**Table of Young's modulus and lattice parameter c for crystals of space group P31m that contain arsenic**

Calculated Young's modulus and lattice parameter c are given for 6 crystals of space group P31m that contain arsenic. The calculations used PBEsol and were run in GPAW.

```
crystal     Young's modulus (GPa)  c (Å)
Al3GaB2As6                    129  6.330
Al3Ga2BAs6                    114  6.438
AlGa5As6                      102  6.606
Al5GaAs6                       98  6.595
Ga6SbAs5                       97  6.689
Al6SbAs3P2                     97  6.592
```

Crystals with a larger lattice parameter c tend to have a lower Young's modulus, though not in every case. The tendency does not hold for AlGa5As6 compared with Al6SbAs3P2. With a larger lattice parameter c (6.606 Å, against 6.592 Å for Al6SbAs3P2), AlGa5As6 has a higher Young's modulus, 102 GPa against 97 GPa.

Whether each of these crystals can be synthesised is not shown by calculations of this kind, and some are known only on paper.